The table below lists the density and volume per atom of 8 elemental crystals. All values were calculated with BLYP in VASP.

```
crystal  structure  density (g/cm³)  volume per atom (Å³)
Sr             hcp             2.57                  56.7
Bi         diamond             6.73                  51.5
Pb           Pm-3m             9.20                  37.4
Y              fcc             4.41                  33.5
Se             fcc             5.71                  23.0
Ge            Fmmm             5.54                  21.8
Au             bcc            16.80                  19.5
Ti             bcc             4.49                  17.7
```

There is no clear trend linking the density to the volume per atom in this set. A useful relation: density equals mean atomic mass over volume per atom. Taking the mass in u and the volume in Å³, the factor 1.6605 converts the result to g/cm³. Y and Ti have nearly the same density (4.41 g/cm³ and 4.49 g/cm³), but their volumes per atom differ clearly: 33.5 Å³ against 17.7 Å³.